Results for crystals of space group Imma: density and mean nearest-neighbour distance

We calculated density and mean nearest-neighbour distance for 13 crystals of space group Imma with PET-MAD-S 1.6 in UPET 0.3.1, and the results are collected in the table below. Mean atomic mass is listed for reference only. It comes from the formula, not from the calculations.

| crystal | density (g/cm³) | mean atomic mass (u) | mean nearest-neighbour distance (Å) |
|---|---|---|---|
| MgH2 | 0.893 | 8.77 | 1.84 |
| Si4Sn | 3.370 | 46.21 | 2.42 |
| LaVN2F2 | 4.354 | 42.64 | 1.88 |
| CaZn2 | 4.603 | 56.95 | 2.76 |
| Si2GeN4 | 5.003 | 26.40 | 1.82 |
| HfSnS4 | 5.021 | 70.91 | 2.56 |
| AlCu | 5.657 | 45.26 | 2.57 |
| MgZnCu | 5.745 | 51.08 | 2.63 |
| Zr2SnN4 | 6.306 | 51.03 | 2.12 |
| SrSnO3 | 6.366 | 50.87 | 2.15 |
| Sn2C | 6.574 | 83.14 | 2.08 |
| Ge2SnN4 | 6.885 | 45.71 | 1.96 |
| MgCuHg | 8.998 | 96.15 | 2.70 |

The largest mean nearest-neighbour distance in the table belongs to CaZn2, at 2.76 Å, and the smallest to Si2GeN4, at 1.82 Å. Sorting by mean atomic mass mostly sorts by mean nearest-neighbour distance as well: crystals with a higher mean atomic mass generally show a larger mean nearest-neighbour distance. Sn2C goes against this: its mean atomic mass is higher than that of AlCu (83.14 u against 45.26 u), yet its mean nearest-neighbour distance is smaller (2.08 Å against 2.57 Å).